For 14 crystals of space group P31m I computed the band gap and formation energy with r2SCAN+D3(BJ) in VASP, and the results are collected in the table below. Unlike the other columns, the mean atomic mass is simply worked out from the formula.

```
crystal        band gap (eV)  formation energy (eV/atom)  mean atomic mass (u)
Pt6Te6SeS5               0.0                     -0.3907                 120.9
PtPb2                    0.0                     -0.1951                 203.2
Ga5InSe9                 0.0                     -0.5405                  78.3
PtBi2                    0.0                     -0.2187                 204.3
Pt6Te6Se5S               0.0                     -0.4090                 131.3
Ge2SnPb3P6               0.6                      0.0625                  89.3
SiGeBi2Te6               0.8                     -0.2022                 128.4
GeSn2Pb3P6               0.8                      0.0484                  93.1
Hf3Se5S                  0.9                     -1.6194                 106.9
Sn3Se5S                  1.0                     -0.4610                  87.0
Al3Ga3Sb2As3P            1.2                     -0.4117                  65.8
Mg6Te5Se                 3.1                     -1.0998                  71.9
Mg6TeSe5                 3.3                     -1.3893                  55.7
Mg3ICl5                  5.5                     -2.0616                  41.9
```

- For the 3 crystals that contain magnesium, the mean band gap is 4.0 eV. The rest of the table averages 0.5 eV.
- As a rough rule in this table, the band gap is smaller for crystals whose mean atomic mass is higher, although not every pair follows it.
- The trend breaks for SiGeBi2Te6 relative to Ga5InSe9, where a higher mean atomic mass (128.4 u rather than 78.3 u) comes with a band gap that is larger, namely 0.8 eV rather than 0.0 eV.

These results do not show whether each crystal can be made in practice, and some of them exist only on paper.